# Table of outward shift of the neighbours, maximum shift of a host atom and defect formation energy for tin vacancies

Each row is one of 6 tin vacancies. The columns hold the outward shift of the neighbours, maximum shift of a host atom and defect formation energy. We calculated them in SevenNet 0.13.0 with SevenNet-l3i5.

| crystal | crystal structure | defect | mean outward shift of neighbours (Å) | max. shift of a host atom (Å) | defect formation energy (eV) |
|---|---|---|---|---|---|
| GeSn4Te5 | R-3m | Sn vacancy (site 2 of 2), cell of 29 atoms | 0.026 | 0.3 | 0.40 |
| Sn3Te2Se | P-3m1 | Sn vacancy (next to 6 Te), cell of 23 atoms | -0.001 | 0.1 | 0.66 |
| AgSnSe2 | R-3m | Sn vacancy, cell of 27 atoms | 0.294 | 0.3 | 0.80 |
| Si2Ge5Sn | P3m1 | Sn vacancy, cell of 31 atoms | -0.459 | 0.5 | 0.96 |
| SnO2 | P4_2/mnm | Sn vacancy, cell of 23 atoms | 0.105 | 0.1 | 11.76 |
| Ge3SnSe3S | R3m | Sn vacancy, cell of 31 atoms | 0.058 | 0.5 | 0.42 |

There is no clear link between the maximum shift of a host atom and the outward shift of the neighbours here.